This memo reports the mean nearest-neighbour distance and surface energy of 17 films that contain antimony. All values were calculated with PET-MAD-S 1.6 using UPET 0.3.1.

| crystal | crystal structure | film | mean nearest-neighbour distance (Å) | surface energy (J/m²) |
|---|---|---|---|---|
| BiSb(11-20) | R3m | 4.5 Å | 2.97 | 0.265 |
| CuSbS2(010) | Pnma | 7.7 Å | 2.29 | 0.286 |
| CuSbSe2(010) | Pnma | 10.1 Å | 2.41 | 0.293 |
| Mg2Sb3(11-20) | P-3m1 | 7.2 Å | 2.85 | 0.390 |
| CdSnBiSb(11-20) | R3m | 7.0 Å | 2.83 | 0.428 |
| AlInSbAs(11-20) | P3m1 | 15.3 Å | 2.54 | 0.532 |
| Al2GaSb3(11-20) | P3m1 | 4.3 Å | 2.61 | 0.533 |
| Al2GaSbAs2(11-20) | P3m1 | 4.2 Å | 2.44 | 0.554 |
| AlGa2Sb3(010) | Imm2 | 6.5 Å | 2.64 | 0.572 |
| Ga2InSbAs2(100) | Imm2 | 6.3 Å | 2.51 | 0.578 |
| ScSb(001) | rock salt | 11.8 Å | 2.90 | 0.585 |
| Na2Mg2SbAs(110) | Pmma | 6.7 Å | 2.77 | 0.623 |
| Al2SbP(11-20) | R3m | 8.2 Å | 2.42 | 0.639 |
| NiCuSb2(10-10) | P-3m1 | 14.0 Å | 2.53 | 0.782 |
| SrCaCu2Sb2(11-20) | P-3m1 | 9.0 Å | 2.76 | 0.869 |
| Cu2Sb(100) | P4/nmm | 5.9 Å | 2.53 | 0.931 |
| B3SbAsP(11-20) | P3m1 | 6.8 Å | 2.01 | 1.393 |

The values of mean nearest-neighbour distance do not follow those of surface energy in any recognizable pattern here.